## Point defects in crystals that contain germanium compared by distance to the site's neighbours and change in volume per atom

For 19 point defects in crystals that contain germanium we have calculated the distance to the site's neighbours and change in volume per atom with PBE, using the unnamed plane-wave code, and the results are collected in the following table.

| crystal | crystal structure | defect | mean distance to neighbours (Å) | change in volume (%) |
|---|---|---|---|---|
| GeSn | Fmmm | 6.25% Zn, +3% biaxial strain in the (001) plane | 2.85 | −0.28 |
| Si7Ge4Sn | Cm | 3.57% P | 2.41 | −0.07 |
| SiGe6 | R-3m | Bi-doped, cell of 42 atoms | 2.73 | 2.44 |
| PdPtSiGe | P2_1/m | 12.5% Cu | 2.73 | −0.39 |
| Zn2Cd2SiGeS8 | C2/m | Sb-doped, cell of 56 atoms | 2.65 | 1.22 |
| Si3Ge | P3m1 | 25% As | 2.46 | −0.01 |
| Ge3Sn3N8 | P-6 | Al-doped, cell of 28 atoms | 1.89 | 0.72 |
| Ge4Sn | C2/m | 12.5% P | 2.47 | −1.53 |
| Si6GeSn | P-42m | As-doped, cell of 32 atoms | 2.48 | −0.19 |
| Si7Ge6Sn | R3m | P-doped, cell of 42 atoms | 2.46 | 0.14 |
| Cu2GeSe3 | Imm2 | Sb-doped, cell of 30 atoms | 2.73 | 1.75 |
| Ge3C | Cm | 11.1% Al | 2.00 | −1.83 |
| GeSnO4 | Cmmm | Sb-doped, cell of 24 atoms | 2.06 | 5.08 |
| SiGeSnN4 | P2_1/m | Ce-doped, cell of 28 atoms | 2.18 | 2.20 |
| MgGeSnO5 | Amm2 | F-doped, cell of 48 atoms | 2.20 | 1.74 |
| SiGe11 | Cm | P-doped, cell of 24 atoms | 2.46 | 0.20 |
| Si10GeC | Cm | Mg-doped, cell of 36 atoms | 2.59 | 1.11 |
| HfTiSi2Ge2 | F222 | 25% Sn | 2.93 | 5.56 |
| Si14GeC | P-42m | P-doped, cell of 32 atoms | 1.98 | −0.56 |

For these crystals, knowing the change in volume per atom tells us little about the distance to the site's neighbours, since the two are not clearly related here. For the 3 crystals that contain carbon, the mean distance to the site's neighbours is 2.19 Å, and for all the others it is 2.48 Å.